### Data on work function and density of states near the Fermi level for films that contain titanium

This table gives the work function and density of states near the Fermi level of 8 films that contain titanium. Every value was computed with PBE using VASP 6.6.1. Structures used here were relaxed beforehand with PBEsol.

```
crystal	crystal structure	film	work function (eV)	DOS within 0.2 eV of the Fermi level (states/eV per atom)
Ti2O(10-10)	CdI2 type	7.7 Å	3.600	1.4
TiAlRu2(110)	Heusler	4.3 Å	4.595	1.1
TiZn2Pd(110)	P4/mmm	4.2 Å	4.367	0.9
Ti2NiPtSi2(010)	P2_1/m	3.7 Å	4.488	0.8
TiSi(010)	Pnma	10.9 Å	3.924	0.6
TiNbSi4(010)	Amm2	7.0 Å	4.540	0.5
Ti2InN3(10-10)	P-3m1	8.0 Å	3.641	0.3
TiTaNbC3(010)	Imm2	8.8 Å	3.643	0.2
```

Here, work function and density of states near the Fermi level show no consistent connection. TiAlRu2(110) has the largest work function in the table, at 4.595 eV, and Ti2O(10-10) the smallest, at 3.600 eV.